**Calculated mean nearest-neighbour distance and surface energy of films with (111) faces**

Calculations with MACE-MPA-0 in MACE 0.3.16 gave the mean nearest-neighbour distance and surface energy shown here. The set covers 10 films with (111) faces.

| crystal | crystal structure | film | mean nearest-neighbour distance (Å) | surface energy (J/m²) |
|---|---|---|---|---|
| Cs2WCl6(111) | Fm-3m | 12.2 Å | 2.6947 | 0.07 |
| AuBi2(111) | fluorite | 8.2 Å | 3.0268 | 0.31 |
| Mg2Pb(111) | antifluorite | 15.9 Å | 2.9421 | 0.42 |
| Li3As(111) | Cu3Au type | 11.4 Å | 2.7317 | 0.43 |
| La3Ga(111) | Cu3Au type | 8.6 Å | 3.2483 | 0.67 |
| FePd3(111) | Cu3Au type | 4.4 Å | 2.6182 | 1.38 |
| Ti2Ni(111) | antifluorite | 10.1 Å | 2.5035 | 1.40 |
| CoSi2(111) | fluorite | 12.2 Å | 2.3052 | 1.51 |
| GaNi3(111) | Cu3Au type | 6.1 Å | 2.5112 | 1.73 |
| Co(111) | Fd-3m | 5.6 Å | 2.3376 | 2.45 |

Of all entries, Co(111) shows the highest surface energy, 2.45 J/m². At the other end is Cs2WCl6(111), with 0.07 J/m². A higher surface energy usually goes with a smaller mean nearest-neighbour distance in this table. Not all pairs follow the trend. La3Ga(111) has a higher surface energy than Cs2WCl6(111) (0.67 J/m² vs. 0.07 J/m²). Its mean nearest-neighbour distance is larger, though: 3.2483 Å vs. 2.6947 Å.